## Point defects in crystals that contain molybdenum, calculated outward shift of the neighbours and defect formation energy

For 14 point defects in crystals that contain molybdenum, the outward shift of the neighbours and defect formation energy below were calculated with rev-vdW-DF2 using VASP 6.6.1.

| crystal | crystal structure | defect | mean outward shift of neighbours (Å) | defect formation energy (eV) |
|---|---|---|---|---|
| MoS2 | P6_3/mmc | Mo-on-S antisite, cell of 24 atoms | -0.060 | 8.307 |
| WMoSe2S2 | P-6m2 | Se-on-W antisite, cell of 24 atoms | 0.086 | 5.612 |
| Mo4Se7S | P3m1 | Se-on-Mo antisite (site 4 of 4), cell of 36 atoms | 0.146 | 5.059 |
| MoSe2 | P6_3/mmc | Mo vacancy, +3.6% biaxial strain in the (0001) plane, cell of 23 atoms | -0.001 | 4.968 |
| ReWMo2S8 | Pmm2 | S-on-Mo antisite (site 1 of 2), cell of 24 atoms | 0.031 | 4.484 |
| Mo4TeSe5S2 | P3m1 | Mo-on-Se antisite (site 3 of 5), cell of 36 atoms | -0.132 | 4.480 |
| WMoTe2S2 | P-6m2 | S-on-W antisite, cell of 24 atoms | 0.074 | 4.392 |
| Mo2Te3S | P3m1 | Mo vacancy (next to 3 S and 3 Te), cell of 23 atoms | -0.025 | 3.663 |
| Mo4Te4Se3S | Pm | Se vacancy (site 1 of 3), cell of 23 atoms | -0.045 | 3.241 |
| TiMoTe2Se2 | P3m1 | Ti vacancy, cell of 23 atoms | 0.049 | 3.168 |
| NbW2MoS8 | Pmm2 | S vacancy (site 3 of 4), cell of 23 atoms | -0.050 | 2.893 |
| WMoTe3S | P3m1 | Te vacancy (site 2 of 3), cell of 23 atoms | -0.094 | 2.447 |
| W3MoTe4Se4 | P3m1 | Te vacancy (site 4 of 4), cell of 35 atoms | -0.021 | 2.432 |
| TiWMo2Te8 | Pmm2 | Ti-on-Mo antisite (site 1 of 2), cell of 24 atoms | 0.010 | -0.582 |

The outward shift of the neighbours ranges from -0.132 Å for the Mo-on-Se antisite in Mo4TeSe5S2 to 0.146 Å for the Se-on-Mo antisite in Mo4Se7S. The defect formation energy shows no clear dependence on the outward shift of the neighbours in these data.

The defects are neutral, and their energies refer to atoms exchanged with the pure elements.